**Crystals that contain rhenium: mean nearest-neighbour distance, density of states near the Fermi level and formation energy**

Given below are mean nearest-neighbour distance, density of states near the Fermi level and formation energy of 8 crystals that contain rhenium, as calculated with AM05 using VASP.

```
crystal       structure  mean nearest-neighbour distance (Å)  DOS within 0.2 eV of the Fermi level (states/eV per atom)  formation energy (eV/atom)
Be4GaRe           F-43m                                 2.27                                                      0.536                     −0.0642
Mg4GaRe           F-43m                                 2.81                                                      0.938                      0.6796
AlRe2            I4/mmm                                 2.62                                                      0.444                     −0.2548
TaRe2WP4           Amm2                                 2.43                                                      0.490                     −0.4668
PtReSb     half-Heusler                                 2.66                                                      1.544                      0.8030
Zn4GaRe           F-43m                                 2.57                                                      0.623                      0.2981
TaRe2         CdI2 type                                 2.70                                                      0.758                     −0.0396
FeNi5PdRe        P4/mmm                                 2.50                                                      1.377                      0.0318
```

The highest formation energy is found for PtReSb (0.8030 eV/atom), the lowest for TaRe2WP4 (−0.4668 eV/atom). Where the formation energy is higher, the density of states near the Fermi level is usually higher as well. Against this trend, the density of states near the Fermi level of Mg4GaRe (0.938 states/eV per atom) is lower than that of FeNi5PdRe (1.377 states/eV per atom), even though the formation energy of Mg4GaRe (0.6796 eV/atom) is higher than that of FeNi5PdRe (0.0318 eV/atom).